Here we have calculated the net spin moment per atom outside the frozen 4f shells and formation energy for 10 crystals that contain holmium, using PBE+U as the method and VASP as the program, and collected the results in a table. The mean atomic mass is listed only for comparison, since it can be found from the formula without any calculation.

| crystal | net moment per atom, without frozen 4f (μB) | formation energy (eV/atom) | mean atomic mass (u) |
|---|---|---|---|
| HoCrO3 (Pnma) | 0.00 | -3.233 | 53 |
| Sr2HoVO6 (Fm-3m) | 0.00 | -3.181 | 49 |
| Ho2VFeO6 (P2_1/c) | 0.30 | -3.101 | 53 |
| Ho2MnNiO6 (P2_1/c) | 0.50 | -2.877 | 54 |
| Ho2FeTcO6 (I4/m) | 0.10 | -2.704 | 58 |
| HoNiO3 (Pnma) | 0.20 | -2.527 | 54 |
| GdHo2Al2 (Pnnm) | 0.00 | -0.313 | 108 |
| GdHo2NiOs (C2/m) | 1.51 | -0.258 | 147 |
| Eu2HoAlCo8 (P6_3/mmc) | 0.40 | -0.008 | 81 |
| Gd2Ho3Mn15 (R-3m) | 1.75 | 0.345 | 82 |

Of all the crystals listed, Gd2Ho3Mn15 has the highest formation energy (0.345 eV/atom) and HoCrO3 the lowest (-3.233 eV/atom). There is a clear trend between the formation energy and the mean atomic mass. On the whole, the crystals with a higher formation energy also show a higher mean atomic mass. Not every pair follows the trend, however. Eu2HoAlCo8 has a higher formation energy than GdHo2Al2, with -0.008 eV/atom compared with -0.313 eV/atom, but its mean atomic mass of 81 u is lower than the 108 u of GdHo2Al2. If we separate the crystals that contain oxygen from the others, we find a mean formation energy of -2.937 eV/atom for these 6 and -0.059 eV/atom for the remaining ones.